### Computed values of minimum direct gap, maximum zone-centre phonon frequency without LO shift, density and minimum optical phonon frequency for crystals that contain arsenic

For 14 crystals that contain arsenic, the minimum direct gap, maximum zone-centre phonon frequency without LO shift, density and minimum optical phonon frequency were computed at the PBEsol level with the unnamed code. The results are collected in the table.

| crystal | structure | minimum direct gap (eV) | max. phonon at Γ, no LO shift (cm⁻¹) | density (g/cm³) | min. optical phonon at Γ (cm⁻¹) |
|---|---|---|---|---|---|
| Sn2As2O7 | Fd-3m | 2.4 | 742.28 | 6.197 | −297.51 |
| Rb4CdAsP | R3m | 0.8 | 330.21 | 3.290 | 34.56 |
| AlIn3As4 | P-43m | 0.2 | 325.49 | 5.221 | 47.67 |
| In5AsP4 | Imm2 | 0.3 | 330.32 | 4.952 | 48.32 |
| Ba2Zn3As2O2 | I4/mmm | 0.3 | 404.73 | 6.487 | 52.99 |
| Ga2In2AsP3 | Pmm2 | 0.6 | 347.12 | 4.787 | 54.79 |
| Ga4SbAs2P | Pmm2 | 0.2 | 348.64 | 5.177 | 55.34 |
| Al2GaAs3 | P3m1 | 1.1 | 369.12 | 4.232 | 58.39 |
| Al4SbAs2P | Cm | 0.9 | 409.68 | 3.602 | 59.14 |
| Ga4AsP3 | Amm2 | 1.3 | 356.09 | 4.477 | 65.69 |
| BeSnAs2 | I-42d | 0.8 | 532.16 | 5.264 | 75.47 |
| Al3GaAsP3 | Pmm2 | 1.4 | 453.43 | 3.156 | 82.55 |
| Al5As2P3 | Imm2 | 1.2 | 435.52 | 2.934 | 82.65 |
| Al3AsP2 | Imm2 | 1.5 | 431.41 | 2.841 | 106.07 |

For the 3 crystals that contain indium, the minimum direct gap averages 0.4 eV, whereas the remaining crystals average 1.1 eV. Crystals with a larger minimum direct gap tend to have a higher maximum zone-centre phonon frequency without LO shift as well.

This tendency is not followed by Ga4AsP3 and BeSnAs2. Although Ga4AsP3 has the larger minimum direct gap (1.3 eV against 0.8 eV), its maximum zone-centre phonon frequency without LO shift is lower (356.09 cm⁻¹ against 532.16 cm⁻¹). A further exception is given by Rb4CdAsP and Ba2Zn3As2O2. The minimum direct gap of Rb4CdAsP (0.8 eV) is larger than that of Ba2Zn3As2O2 (0.3 eV), yet the maximum zone-centre phonon frequency without LO shift of Rb4CdAsP (330.21 cm⁻¹) is lower than that of Ba2Zn3As2O2 (404.73 cm⁻¹). Imaginary phonon frequencies are listed in the table as negative numbers. Where one appears, the structure is taken to be unstable in the form given. Whether each of these crystals can actually be made is not shown by such calculations, and some are known only on paper.